**Results for crystals of space group P3m1 that contain arsenic: calculated density, band gap and lattice parameter a**

The table below lists the density, band gap and lattice parameter a of 9 crystals of space group P3m1 that contain arsenic, calculated with r2SCAN+D3(BJ)-ATM in the unnamed plane-wave code. The mean atomic mass given in the table is not a calculated quantity. It follows directly from the chemical formula.

| crystal | density (g/cm³) | band gap (eV) | mean atomic mass (u) | a (Å) |
|---|---|---|---|---|
| In3Sb2As | 5.63 | 0.0 | 110.48 | 4.5029 |
| Ga2BSbAs2 | 5.56 | 1.0 | 70.31 | 3.8903 |
| Ga3Sb2As | 5.51 | 0.0 | 87.94 | 4.2015 |
| Ga6As5P | 5.17 | 1.1 | 68.66 | 3.9527 |
| In4AsP3 | 4.98 | 0.8 | 78.39 | 4.1876 |
| AlInSbAs | 4.92 | 0.4 | 84.62 | 4.3137 |
| Al2GaAs3 | 4.27 | 1.7 | 58.08 | 3.9989 |
| Al2SbAs | 4.04 | 1.0 | 62.66 | 4.1754 |
| Al3AsP2 | 2.86 | 1.7 | 36.30 | 3.9067 |

- Of all entries, In3Sb2As has the largest lattice parameter a and Ga2BSbAs2 the smallest lattice parameter a, at 4.5029 Å and 3.8903 Å respectively.
- In the majority of cases, the crystals of larger lattice parameter a are those of smaller band gap.
- One departure from the trend concerns Al2GaAs3 and Ga2BSbAs2. With 3.9989 Å against 3.8903 Å, Al2GaAs3 has the larger lattice parameter a, but its band gap (1.7 eV) is larger than that of Ga2BSbAs2 (1.0 eV).
- The mean lattice parameter a is 4.3347 Å for the 3 entries that contain indium and 4.0209 Å for all other entries.
- Ga3Sb2As and In4AsP3 have nearly the same lattice parameter a (4.2015 Å and 4.1876 Å), yet their band gap values differ clearly, at 0.0 eV against 0.8 eV.